Net spin moments per atom calculated for crystals that contain chromium

I calculated the net spin moments per atom of 17 crystals that contain chromium with r2SCAN, using VASP, and collected the results in the following table. All crystals had first been relaxed with PBE+U, and these structures were then used for the calculations. No calculation was needed for the mean atomic mass, as it was obtained from the formula of each crystal.

| crystal | structure | mean atomic mass (u) | net moment per atom (μB) |
|---|---|---|---|
| Sr3Cr3B2O12 | P-62m | 31.6 | 0.30 |
| Cr3Ag2BiO8 | R-3m | 50.6 | 0.53 |
| NaLiCr2O4 | P2 | 24.7 | 0.00 |
| Cr4CoNiO8 | Imm2 | 32.4 | 0.07 |
| CaTi2Cr2O9 | Pmmn | 27.4 | 0.29 |
| Nb3Cr2Sb3O14 | R-3m | 44.2 | 0.27 |
| CaNb2Cr2O9 | Aea2 | 33.8 | 0.43 |
| Ba4MgCr5O15 | P2/m | 42.9 | 0.40 |
| Rb2Nb4Cr2O13 | C2/m | 40.7 | 0.00 |
| Sr3CrIrO6 | R-3c | 54.8 | 0.00 |
| KCrCoF6 | C2/c | 29.3 | 0.00 |
| Li5CrF8 | R-3m | 17.0 | 0.21 |
| Cr2CdNiO6 | P1 | 37.1 | 0.60 |
| NaLaCrO4 | P4/nmm | 39.7 | 0.29 |
| CrNiAg2O4 | C2/c | 48.8 | 0.50 |
| CrPdAsO4 | C2/c | 42.5 | 0.00 |
| Ba3CrO5 | I4/mcm | 60.4 | 0.00 |

Across the table, the mean atomic mass did not follow the net spin moment per atom in any clear way. Splitting the table into the 3 crystals that contain nickel and the rest gave a mean net spin moment per atom of 0.39 μB for the first group and 0.19 μB for the second.